**Crystals of space group P-3m1 that contain indium: mean nearest-neighbour distance and formation energy**

The following table covers 8 crystals of space group P-3m1 that contain indium. Their mean nearest-neighbour distance and formation energy are not measured values but results of PBE calculations that I carried out with VASP. Unlike the other columns, the mean atomic mass was not calculated but derived from the formula of each crystal.

```
crystal     mean nearest-neighbour distance (Å)  formation energy (eV/atom)  mean atomic mass (u)
Lu2ScIn9                                  3.225                      -0.315                119.02
Lu2GaInSe6                                2.753                      -0.869                100.83
BaSrIn4As4                                2.861                      -0.613                 98.39
Al8In3Pb                                  2.910                       0.189                 63.96
AlIn2P3                                   2.654                      -0.086                 58.26
Li3In2                                    2.786                      -0.182                 50.09
Ga2InN3                                   2.187                       0.163                 49.38
Ga3InCu4O8                                1.918                      -1.241                 44.14
```

Where one crystal has a larger mean nearest-neighbour distance than another, its mean atomic mass is in most cases higher too. Compared with Lu2GaInSe6, Al8In3Pb has a larger mean nearest-neighbour distance, 2.910 Å against 2.753 Å. Its mean atomic mass, however, is lower: 63.96 u for Al8In3Pb and 100.83 u for Lu2GaInSe6. Lu2ScIn9 has the largest mean nearest-neighbour distance in the table, at 3.225 Å, while Ga3InCu4O8 has the smallest, at 1.918 Å.